Crystals that contain zinc and their band gap and volume per atom

We calculated the band gap and volume per atom of 17 crystals that contain zinc with HSE06 in the unnamed plane-wave code. The results are collected in the table below. Unlike the other columns, the mean atomic mass is fixed by the formula and needs no calculation.

| crystal | mean atomic mass (u) | band gap (eV) | volume per atom (Å³) |
|---|---|---|---|
| Ti3Zn2W (P4/mmm) | 76 | 0.00 | 15.8 |
| ZnTe (P6_3mc) | 96 | 2.17 | 29.0 |
| Cu2ZnSnS4 (I-4) | 55 | 1.43 | 20.2 |
| Y3Zn2Pd (P4/mmm) | 84 | 0.00 | 22.6 |
| Zn2SO (Pmc2_1) | 45 | 2.25 | 15.5 |
| ZnAl2Se4 (I-42m) | 62 | 3.06 | 24.2 |
| ZnHg3Te4 (P-43m) | 147 | 0.43 | 33.6 |
| ZnAlNO (Pca2_1) | 31 | 3.64 | 11.0 |
| ZnAlAsSe (R3m) | 62 | 2.35 | 23.0 |
| ZnSe (P6_222) | 72 | 1.64 | 20.9 |
| HfZn3Al3 (R-3m) | 65 | 0.00 | 18.3 |
| ZnGaAsS (R3m) | 61 | 1.83 | 21.6 |
| Mg3ZnSi2 (Pn-3m) | 32 | 0.00 | 20.2 |
| Zn3Al (Cu3Au type) | 56 | 0.00 | 15.7 |
| Zn4BeTe2Se3 (Imm2) | 76 | 2.13 | 24.1 |
| MgZnSi2Sb2As2 (C2) | 67 | 1.12 | 25.6 |
| Zn4SiGe3O12 (R3) | 35 | 4.14 | 9.2 |

- Among these crystals, the volume per atom ranges from 9.2 Å³ for Zn4SiGe3O12 to 33.6 Å³ for ZnHg3Te4.
- The mean atomic mass and the volume per atom tend to rise together: a higher mean atomic mass usually goes with a larger volume per atom.
- The tendency does not hold for Ti3Zn2W and ZnAl2Se4. For Ti3Zn2W, the mean atomic mass is 76 u and the volume per atom is 15.8 Å³. For ZnAl2Se4, they are 62 u and 24.2 Å³. So Ti3Zn2W has the higher mean atomic mass but the smaller volume per atom.
- The 3 crystals that contain oxygen have a mean volume per atom of 11.9 Å³. The mean for the other crystals is 22.5 Å³.